We collect here the change in volume per atom, distance to the site's neighbours and density of states near the Fermi level of 10 point defects in crystals that contain ruthenium. PBE calculations in VASP 6.6.1 provide every value.

```
crystal      crystal structure                      defect  change in volume (%)  mean distance to neighbours (Å)  DOS within 0.4 eV of the Fermi level (states/eV per atom)
LaRu2Si2                I4/mmm  Au-doped, cell of 25 atoms                   0.4                            2.536                                                       0.48
LiCrRu2                Heusler  Ni-doped, cell of 32 atoms                  −0.6                            2.511                                                       0.78
TaRuN                   P4/nmm   C-doped, cell of 24 atoms                   0.1                            2.146                                                       0.65
CoNiRu                    P3m1                    11.1% Au                   1.5                            2.646                                                       1.45
RhRu5                     Pmm2                      25% Ag                   0.9                            2.729                                                       0.96
RuSi                 CsCl type  Hf-doped, cell of 32 atoms                   2.0                            2.641                                                       0.18
Ru                         fcc  Au-doped, cell of 27 atoms                   1.0                            2.761                                                       1.06
Ta3Nb3Ru2C4              P-3m1                      25% Ge                   0.3                            2.960                                                       0.53
LaRu3B2                 P6/mmm  Cl-doped, cell of 36 atoms                   2.0                            2.356                                                       0.68
LaRu2              cubic Laves  Cu-doped, cell of 24 atoms                  −0.3                            2.736                                                       1.29
```

We find no clear connection between the change in volume per atom and the density of states near the Fermi level among these crystals.